Results for germanium-doped crystals, change in volume per atom and gap between filled and empty levels

For 9 germanium-doped crystals, the change in volume per atom and gap between filled and empty levels were computed with GFN1-xTB in tblite. The table shows them.

```
crystal  crystal structure                                                                defect  change in volume (%)  gap between filled and empty levels (eV)
GaB5As6                 Cm                                            Ge-doped, cell of 36 atoms                   0.3                                     0.000
BN                wurtzite                                            Ge-doped, cell of 36 atoms                   6.2                                     0.000
BAs            zinc blende                                            Ge-doped, cell of 32 atoms                   0.6                                     0.000
B6P5N                   Cm                                            Ge-doped, cell of 48 atoms                   3.1                                     0.000
Si                P6_3/mmc  Ge-doped, −1.5% biaxial strain in the (0001) plane, cell of 36 atoms                   0.2                                     0.054
Si3SnC4                R3m                                            Ge-doped, cell of 32 atoms                  -0.5                                     1.689
Si4SnC5                R3m                                            Ge-doped, cell of 70 atoms                   0.2                                     1.830
Si5SnC6                 Cm                                            Ge-doped, cell of 36 atoms                   0.4                                     2.595
C                  diamond                                            Ge-doped, cell of 54 atoms                   3.9                                     5.561
```

For this set, the gap between filled and empty levels and the change in volume per atom appear unrelated. Split the table by whether the crystals contain carbon: the 4 that do average 2.919 eV in gap between filled and empty levels, the others 0.011 eV.